The values of minimum direct gap and effective hole mass shown here for 6 crystals of space group Cm come from r2SCAN calculations carried out in VASP 6.6.1. The mean atomic mass was worked out from the formula of each crystal, not from the calculations.

| crystal | minimum direct gap (eV) | mean atomic mass (u) | hole mass (mₑ) |
|---|---|---|---|
| Si4GeC5 | 2.4 | 24.50 | 0.46 |
| Y3Sc2AlN6 | 0.9 | 38.97 | 0.46 |
| GaB4As5 | 1.0 | 48.76 | 0.23 |
| Al6Sb3As2P | 1.1 | 59.00 | 0.25 |
| Ga5As4P | 1.2 | 67.93 | 0.14 |
| Zn2CdTe2Se | 1.2 | 96.22 | 0.24 |

Set against each other, the mean atomic mass and the minimum direct gap of these crystals show no clear connection. Some of these crystals exist only on paper, and calculations like these do not show which of them can be made.